VASP calculations with PBEsol give the minimum optical phonon frequency and minimum direct gap listed here for 13 crystals of three elements.

\begin{tabular}{lrr}
\hline
crystal & min. optical phonon at Γ (cm⁻¹) & minimum direct gap (eV) \\
\hline
BaTeO4 (F-43m) & -197.7 & 2.07 \\
Cd2PbS3 (I-4m2) & 19.7 & 1.22 \\
Be5HgTe6 (Cm) & 47.1 & 1.87 \\
AgNO2 (Imm2) & 48.1 & 1.63 \\
BaTa2O6 (Pbam) & 53.3 & 3.48 \\
Li2BrCl (P3m1) & 54.5 & 5.04 \\
Mg7ZnSe8 (Cmmm) & 58.8 & 1.20 \\
MgCdS2 (I-42d) & 63.2 & 2.10 \\
Al5GaP6 (P31m) & 92.3 & 2.08 \\
ScAsO4 (Cmmm) & 109.4 & 0.78 \\
YNbO4 (P2/c) & 143.4 & 3.72 \\
Mg3BN3 (P4/mmm) & 145.3 & 0.37 \\
Al3NO3 (R-3m) & 225.4 & 4.11 \\
\hline
\end{tabular}

No clear trend links the minimum direct gap to the minimum optical phonon frequency in these crystals. BaTeO4 and MgCdS2 have nearly the same minimum direct gap, 2.07 eV and 2.10 eV, but their minimum optical phonon frequency differs clearly: −197.7 cm⁻¹ against 63.2 cm⁻¹. Li2BrCl has the largest minimum direct gap in the table, 5.04 eV, and Mg3BN3 the smallest, 0.37 eV.

Where the table shows a negative frequency, the mode is imaginary. The structure in this form is then not stable.